**Data on density and mean nearest-neighbour distance for crystals of two elements**

The table below holds the density and mean nearest-neighbour distance of 15 crystals of two elements, obtained from AM05 calculations performed in Quantum ESPRESSO 7.5. Mean atomic masses follow from the composition and are not outputs of the calculations.

```
crystal,structure,density (g/cm³),mean atomic mass (u),mean nearest-neighbour distance (Å)
Ag3Au,Cu3Au type,13.0,130,2.867
TiC,P6_3/mmc,4.2,30,2.069
Ti5Si3,P6_3/mcm,4.5,40,2.545
Mg2Si,antifluorite,2.0,26,2.740
AlCo,CsCl type,6.4,43,2.441
CdO,zinc blende,6.5,64,2.202
PrO2,fluorite,6.3,58,2.451
NbP,I4_1md,6.6,62,2.514
AlSb,zinc blende,4.2,74,2.670
MgO,zinc blende,2.8,20,1.987
CdTe,wurtzite,5.7,120,2.828
KN3,R-3m,1.6,20,1.610
CO2,P3_121,3.4,15,1.391
TaGe,P2_13,12.9,127,2.575
FePt,R-3m,15.5,125,2.655
```

In most cases, the mean atomic mass is higher where the mean nearest-neighbour distance is larger. The trend does not hold for Mg2Si and CdO. Although the mean nearest-neighbour distance of Mg2Si is larger (2.740 Å versus 2.202 Å), its mean atomic mass, 26 u, is lower than that of CdO, 64 u. Among these crystals, the mean nearest-neighbour distance of Ag3Au is largest, at 2.867 Å. That of CO2 is smallest, at 1.391 Å.